## Table: volume per atom and band gap of crystals that contain bismuth

The following table covers 9 crystals that contain bismuth. It shows their calculated volume per atom and band gap, obtained with PBEsol in VASP. Unlike the other columns, the mean atomic mass was not computed. It is simply read off from the formula.

```
crystal	structure	volume per atom (Å³)	mean atomic mass (u)	band gap (eV)
GaBiO3	Imma	11.656	65.3	1.230
Ga2InBiP2	P3m1	25.434	87.5	0.000
LiZr2BiS6	Pmm2	25.369	59.1	1.113
PtBiSb	R3	23.874	175.3	0.000
Bi2Se2O	P4/nmm	23.635	118.4	0.734
KFe2BiAs	I4mm	21.326	86.9	0.000
NbPb2BiO6	I4/m	14.761	81.2	1.252
Lu2AlBiO6	I4/m	12.529	68.2	1.265
InAu4Pd2Bi	P4/mmm	17.932	165.6	0.000
```

Sorting the rows by band gap reveals a pattern. Crystals whose band gap is larger tend to have a mean atomic mass that is lower, though not in every case. Bi2Se2O and KFe2BiAs go against this tendency. Bi2Se2O has the larger band gap of the two (0.734 eV and 0.000 eV), but its mean atomic mass of 118.4 u is higher than that of KFe2BiAs, which is 86.9 u. Of the crystals in the table, 4 contain oxygen. These have a mean band gap of 1.120 eV. The other crystals have a mean of 0.223 eV.